**Crystals of four elements: mean nearest-neighbour distance and elastic constant C13**

The table below lists the mean nearest-neighbour distance and elastic constant C13 of 9 crystals of four elements, all calculated with PET-OMat-S in UPET 0.3.1.

| crystal | structure | mean nearest-neighbour distance (Å) | C13 (GPa) |
|---|---|---|---|
| HfWMo2N2 | P4mm | 2.1750 | 171.5 |
| Nb3Mo3CN5 | P4mm | 2.1752 | 147.0 |
| NiPd2IrGe2 | P4/nmm | 2.4413 | 138.9 |
| TiCu2AgW | I4mm | 2.7080 | 122.7 |
| Ti2FeRuO6 | R3 | 1.9518 | 101.7 |
| Sr2HfMnO6 | P4/mmm | 2.1305 | 65.5 |
| FeNiTeSe | P-6m2 | 2.5495 | 56.1 |
| K4SrSe2I2 | P4/mmm | 3.2363 | 8.0 |
| LiHgB2C2 | P-3m1 | 1.9221 | -19.0 |

The mean nearest-neighbour distance and the elastic constant C13 do not appear to be related in any clear way for these crystals. The elastic constant C13 ranges from -19.0 GPa for LiHgB2C2 up to 171.5 GPa for HfWMo2N2.

Whether all of these crystals can be made is not something these calculations reveal, and some exist only on paper.